# Band gaps of crystals of space group I-42m

Here we compare band gaps for 8 crystals of space group I-42m. The values come from calculations with HSEsol, run in the unnamed plane-wave code. Structure relaxation was done separately, with PBEsol. One column is different. The mean atomic mass comes from the formula, not from the calculations.

| crystal | band gap (eV) | mean atomic mass (u) |
|---|---|---|
| K2AlInTe4 | 1.97 | 91 |
| SrHf2PbO6 | 4.53 | 75 |
| SrRu2PbO6 | 0.00 | 59 |
| SrCaTa2O6 | 0.00 | 59 |
| SrZr2PbO6 | 4.47 | 57 |
| TiCdCu2S4 | 1.74 | 52 |
| LaAl2BiO6 | 3.65 | 50 |
| SrCaRu2O6 | 0.00 | 43 |

No clear link between band gap and mean atomic mass appears here.